**Crystals that contain rubidium and their effective electron mass and band gap**

Listed below are 8 crystals that contain rubidium together with their effective electron mass and band gap. These values were obtained from calculations with r2SCAN performed in VASP. Before these calculations, the structures were relaxed with PBE. The mean atomic mass given in the table was not a result of the calculations but followed directly from the chemical formula.

| crystal | structure | electron mass (mₑ) | band gap (eV) | mean atomic mass (u) |
|---|---|---|---|---|
| Rb2SnI3Br3 | Fmm2 | 0.328 | 0.76 | 101.1 |
| RbInSiO4 | P6_3 | 0.478 | 3.33 | 41.8 |
| CsRbP2H4O8 | Pm | 0.495 | 5.62 | 25.8 |
| RbAlO2 | Fd-3m | 0.395 | 4.08 | 36.1 |
| CsRbSnCl6 | F-43m | 0.642 | 3.04 | 61.1 |
| RbAlO2 | Pna2_1 | 0.393 | 4.44 | 36.1 |
| CsRbScInF6 | F-43m | 1.003 | 4.36 | 49.2 |
| Rb5ICl4 | P4/mmm | 0.444 | 4.43 | 69.6 |

On the whole, the mean atomic mass decreased as the band gap increased, so that crystals with a larger band gap mostly had a lower mean atomic mass. An exception to this tendency was Rb5ICl4: its band gap was larger than that of RbInSiO4 (4.43 eV against 3.33 eV), yet its mean atomic mass was higher (69.6 u against 41.8 u). Among the crystals in the table, 4 contain oxygen. Their mean band gap was 4.37 eV, while that of the others was 3.15 eV.